Results for crystals of space group Pm that contain germanium: densities of states near the Fermi level

For 8 crystals of space group Pm that contain germanium, the table shows the densities of states near the Fermi level. These were obtained from LDA calculations in GPAW. The structures used here come from an earlier relaxation with PBE. The mean atomic mass follows directly from the formula. No calculation is needed for it.

```
crystal,DOS within 0.2 eV of the Fermi level (states/eV per atom),mean atomic mass (u)
NiPd3Si2Ge2,0.32,72.4
Pd4Si3Ge,0.29,72.8
Co2Ni2Si3Ge,0.36,49.0
Pt4Si3Ge,0.25,117.2
Pd4SiGe3,0.31,84.0
Ni4Si3Ge,0.30,49.0
PtIrSiGe,0.16,122.0
Ni2Pd2Si3Ge,0.30,60.9
```

At the top of the range in density of states near the Fermi level stands Co2Ni2Si3Ge, with 0.36 states/eV per atom. At the bottom stands PtIrSiGe, with 0.16 states/eV per atom. The table shows an inverse link. A higher density of states near the Fermi level mostly comes with a lower mean atomic mass. Compare NiPd3Si2Ge2 with Ni4Si3Ge. The density of states near the Fermi level is higher for NiPd3Si2Ge2 (0.32 states/eV per atom) than for Ni4Si3Ge (0.30 states/eV per atom). Still, the mean atomic mass of NiPd3Si2Ge2 is higher, at 72.4 u against 49.0 u. Among the crystals, 4 contain nickel. Their mean density of states near the Fermi level is 0.32 states/eV per atom, against 0.25 states/eV per atom for the rest. Along Ni4Si3Ge 0.30 states/eV per atom, Pd4Si3Ge 0.29 states/eV per atom, Pt4Si3Ge 0.25 states/eV per atom, one element is replaced by the next one down its group. Each step lowers the density of states near the Fermi level.